## Results for point defects in crystals that contain tin: defect formation energy, density of states near the Fermi level and outward shift of the neighbours

Each of the 13 point defects in crystals that contain tin in the table was calculated with rev-vdW-DF2 in VASP, and the rows give the resulting defect formation energy, density of states near the Fermi level and outward shift of the neighbours.

```
crystal     crystal structure                                                       defect  defect formation energy (eV)  DOS within 0.4 eV of the Fermi level (states/eV per atom)  mean outward shift of neighbours (Å)
Ti2SnS6                 P-31m                                 Ti vacancy, cell of 26 atoms                           4.9                                                       0.20                                 -0.01
Mo3SnS8                 P-6m2                    S vacancy (site 1 of 4), cell of 35 atoms                           3.5                                                       0.18                                  0.03
NbW2SnS8                P-6m2             Sn-on-S antisite (site 1 of 4), cell of 36 atoms                           2.9                                                       0.37                                  0.06
Mo2Sn2Se7S               P3m1                   Se vacancy (site 2 of 7), cell of 35 atoms                           2.6                                                       0.51                                  0.30
CdSn5O6                  P4mm                   Sn vacancy (site 3 of 5), cell of 23 atoms                           2.1                                                       0.24                                 -0.06
Sn2TeS3                  P3m1            Te-on-Sn antisite (next to 6 S), cell of 24 atoms                           1.4                                                       0.30                                  0.07
PtSnSe4                  P2/m  Pt-on-Se antisite (next to 2 Pt and 1 Sn), cell of 24 atoms                           1.0                                                       0.20                                 -0.21
ZnSnPbSe3                P3m1                                 Zn vacancy, cell of 23 atoms                           0.9                                                       0.21                                  0.14
SnTe2               CdI2 type                          Sn-on-Te antisite, cell of 27 atoms                           0.7                                                       0.61                                 -0.03
CdSnTeSe                  R3m                          Te-on-Se antisite, cell of 28 atoms                           0.1                                                       0.19                                  0.12
ReMoSn2S8                Pmm2   Sn-on-S antisite (next to 1 Mo and 2 Sn), cell of 24 atoms                          -0.1                                                       0.34                                  0.10
PtSnTe4                  P2/m                          Pt-on-Sn antisite, cell of 24 atoms                          -0.5                                                       0.41                                 -0.25
SnO                    P4/nmm                                 Sn vacancy, cell of 31 atoms                          -0.6                                                       0.13                                  0.21
```

Sorting by outward shift of the neighbours does not put the defect formation energy values into any recognisable order. In the defect formation energy column, the top value is found for the Ti vacancy in Ti2SnS6 and the bottom value for the Sn vacancy in SnO, 4.9 eV and -0.6 eV respectively. All defects considered here are neutral. Their energies refer to atoms exchanged with the pure elements.